# Crystals that contain aluminium compared by Poisson's ratio and transverse speed of sound

Below are Poisson's ratio and transverse speed of sound of 14 crystals that contain aluminium. None of the values is measured. They were computed in SevenNet with SevenNet-l3i5. Unlike the other columns, the mean atomic mass is taken from the formula.

```
crystal      structure  Poisson's ratio  mean atomic mass (u)  transverse speed of sound (km/s)
Al5Ga3Au4        P-43m            0.433                    94                             1.217
Al7GaAu4         P-43m            0.412                    87                             1.525
Al2BiP            R-3m            0.336                    73                             2.081
AlIn3O6             Cm            0.387                    47                             2.200
Al2In2As3P        Amm2            0.287                    67                             2.574
AlInCdO4           R3m            0.380                    45                             2.577
TiAlBi2O6       P4/mmm            0.348                    59                             2.705
AlGaAsP     I2_12_12_1            0.293                    51                             3.032
Al3CoNiRu        P-3m1            0.344                    50                             3.064
AlGa2InO6           Pm            0.337                    38                             3.089
Y2ScAl2N5          R3m            0.365                    35                             3.246
AlGaCu2O4         Imm2            0.327                    36                             3.353
Al3GaCu4O8        C2/m            0.320                    33                             3.587
YSc4AlN6          C2/m            0.241                    32                             5.133
```

At the top of the transverse speed of sound range is YSc4AlN6, with 5.133 km/s. At the bottom is Al5Ga3Au4, with 1.217 km/s. The trend is negative. A higher transverse speed of sound usually comes with a lower mean atomic mass. TiAlBi2O6 and AlIn3O6 form an exception. TiAlBi2O6 has a higher transverse speed of sound (2.705 km/s against 2.200 km/s). Its mean atomic mass is higher all the same (59 u against 47 u).